# Data set of single layers that contain sulfur: ionisation energy and band gap

The table below gives ionisation energy and band gap for 8 single layers that contain sulfur, calculated with rSCAN using GPAW. Before these calculations, all structures had been relaxed with r2SCAN.

```
crystal,ionisation energy (eV),band gap (eV)
InS,6.673,2.175
Ga3TeSeS,5.941,2.157
Al3TeSeS,5.933,2.123
NbS2Br2,5.966,1.878
NbS2I2,5.824,1.728
ZrS2,6.868,1.564
Hf3TeSeS4,6.129,1.149
Zr3TeSeS4,6.208,1.030
```

In this table the ionisation energy and the band gap show no clear relation.